### Calculated maximum atomic spin moment and work function for films that contain manganese

Below are maximum atomic spin moment and work function for 11 films that contain manganese. They come from calculations with LDA, carried out in SIESTA 5.4.2. Structural relaxation was done beforehand with PBE.

| crystal | crystal structure | film | max. spin moment of an atom (μB) | work function (eV) |
|---|---|---|---|---|
| MnCrTe2(110) | P4/mmm | 5.7 Å | 4.44 | 4.5 |
| MnZnPd4(010) | P2_1/m | 4.1 Å | 4.32 | 4.9 |
| MnZnTe2(10-10) | P-3m1 | 7.1 Å | 4.29 | 5.0 |
| MnNiO2(110) | P4/mmm | 4.4 Å | 4.24 | 4.4 |
| MnTe(10-10) | NiAs type | 3.7 Å | 4.13 | 4.7 |
| MnNiAs(110) | half-Heusler | 6.0 Å | 3.98 | 4.5 |
| MnNi2Sn(110) | Heusler | 6.4 Å | 3.97 | 4.6 |
| MnPBr(100) | Pca2_1 | 5.8 Å | 3.16 | 5.2 |
| Mn2GaSi(100) | Pmn2_1 | 7.7 Å | 2.98 | 4.7 |
| MnB(001) | Pnma | 8.2 Å | 2.38 | 4.9 |
| NbMn(010) | – | 11 Å, Mn at the surface | 1.68 | 4.4 |

Of all entries, MnCrTe2(110) shows the largest maximum atomic spin moment (4.44 μB) and NbMn(010) the smallest (1.68 μB). Knowing the work function of a crystal here says little about its maximum atomic spin moment. For the 3 entries that contain tellurium, the mean maximum atomic spin moment is 4.29 μB. The remaining entries give 3.34 μB.